## Crystals of three elements and their calculated electronic permittivity and mean nearest-neighbour distance

Here are 10 crystals of three elements with their electronic permittivity and mean nearest-neighbour distance. Every value comes from an r2SCAN calculation in the unnamed code.

```
crystal,structure,electronic relative permittivity,mean nearest-neighbour distance (Å)
Al2HgSe2,R-3m,6.048,2.7109
Sr3CaO4,Pm-3m,3.526,2.5409
MgGeP2,I-42d,8.383,2.3845
LaY3O6,Cm,4.216,2.2652
NbGaF6,R-3,2.154,1.9949
ThCN,C2/m,6.550,1.9922
MgAl2O4,spinel,2.903,1.9209
AlGa2N3,Imm2,5.005,1.9068
HfGe2N4,I-42d,6.520,1.8818
CaCO3,R-3c,2.625,1.5007
```

In this table, electronic permittivity and mean nearest-neighbour distance show no clear relation. The largest mean nearest-neighbour distance belongs to Al2HgSe2, at 2.7109 Å, and the smallest mean nearest-neighbour distance to CaCO3, at 1.5007 Å.